We calculated the formation energy and mean nearest-neighbour distance of 13 crystals of space group Cc with PET-OMat-S+D3(BJ), running the calculations in UPET. The table gathers the results. The mean atomic mass was not calculated in the usual sense. You can get it from the formula alone.

<table>
<tr><th>crystal</th><th>mean atomic mass (u)</th><th>formation energy (eV/atom)</th><th>mean nearest-neighbour distance (Å)</th></tr>
<tr><td>MgInSiN3</td><td>34.9</td><td>-0.8959</td><td>1.8579</td></tr>
<tr><td>Al2Se3</td><td>58.2</td><td>-0.8059</td><td>2.3659</td></tr>
<tr><td>Al2GaP3</td><td>36.1</td><td>-0.5198</td><td>2.3584</td></tr>
<tr><td>Ga2Te3</td><td>104.4</td><td>-0.2803</td><td>2.6148</td></tr>
<tr><td>Ga2S3</td><td>47.1</td><td>-0.7722</td><td>2.2555</td></tr>
<tr><td>Al2S3</td><td>30.0</td><td>-1.1477</td><td>2.2228</td></tr>
<tr><td>Cu2GeS3</td><td>49.3</td><td>-0.3899</td><td>2.2395</td></tr>
<tr><td>In2S3</td><td>65.2</td><td>-0.6485</td><td>2.4667</td></tr>
<tr><td>ZnInSiN3</td><td>41.7</td><td>-0.6099</td><td>1.8509</td></tr>
<tr><td>Cd4SnS6</td><td>69.2</td><td>-0.5853</td><td>2.4766</td></tr>
<tr><td>SiGe5N8</td><td>35.9</td><td>-0.3821</td><td>1.8009</td></tr>
<tr><td>Ga2Se3</td><td>75.3</td><td>-0.5692</td><td>2.4001</td></tr>
<tr><td>GaInS3</td><td>56.1</td><td>-0.6944</td><td>2.2990</td></tr>
</table>

In this table, mean atomic mass and mean nearest-neighbour distance tend to move in the same direction, with a higher mean atomic mass in most cases pairing with a larger mean nearest-neighbour distance. Cu2GeS3 and Al2GaP3 run against this tendency. Cu2GeS3 has the higher mean atomic mass of the two (49.3 u and 36.1 u), while its mean nearest-neighbour distance is smaller (2.2395 Å and 2.3584 Å). A close match in mean atomic mass does not mean a close match in mean nearest-neighbour distance. With 36.1 u and 35.9 u, Al2GaP3 and SiGe5N8 are nearly equal in mean atomic mass, yet their mean nearest-neighbour distance is 2.3584 Å and 1.8009 Å. In Al2S3 2.2228 Å, Ga2S3 2.2555 Å, In2S3 2.4667 Å, a single element is replaced by the next one down its group each time, and the mean nearest-neighbour distance goes up with each replacement.